Maximum gap near the Fermi level and maximum atomic spin moment of point defects in crystals that contain tellurium

The following data cover 14 point defects in crystals that contain tellurium. For each crystal they give the maximum gap near the Fermi level and maximum atomic spin moment, calculated with HSE06 in VASP. The geometries used here come from an earlier relaxation with r2SCAN.

```
crystal      crystal structure                                                    defect  max. gap near the Fermi level (eV)  max. spin moment of an atom (μB)
RuTe2                     Pa-3                              Ru vacancy, cell of 23 atoms                                0.21                             0.001
GeTe                       R3m                                                  6.25% Cr                                0.24                             3.913
Sn2Pb4Te5Se               P3m1                                In-doped, cell of 36 atoms                                0.31                             0.195
ZnHgTeSe                   R3m                                Cu-doped, cell of 28 atoms                                0.35                             0.137
PtTe2                        –                                            4.17% P, sheet                                0.58                             0.205
MgMnTeO6                  P312                         Te interstitial, cell of 28 atoms                                0.58                             2.781
CdCuAgSiTe4                I-4                                Bi-doped, cell of 40 atoms                                0.65                             0.135
BiSb3Te2Se4                  –  Bi-on-Se antisite (site 2 of 4), sheet, cell of 20 atoms                                0.65                             0.157
Mg2Zn4Te5Se               P3m1         Zn-on-Te antisite (site 5 of 5), cell of 36 atoms                                0.80                             0.206
ZnTe                  wurtzite                                Nb-doped, cell of 36 atoms                                0.80                             1.860
SiBiTe3                      –                Te-on-Bi antisite, sheet, cell of 30 atoms                                1.12                             0.333
InTe                         –                         Sb-doped, sheet, cell of 36 atoms                                1.18                             0.256
ZnCd5Te5S                 P3m1                Cd vacancy (site 4 of 5), cell of 35 atoms                                1.61                             0.000
MgTe                  wurtzite                              Mg vacancy, cell of 35 atoms                                2.55                             0.300
```

No systematic trend links the maximum gap near the Fermi level to the maximum atomic spin moment in this set. Of the crystals listed, GeTe with 6.25% Cr has the largest maximum atomic spin moment, at 3.913 μB. The smallest maximum atomic spin moment belongs to the Cd vacancy in ZnCd5Te5S, at 0.000 μB.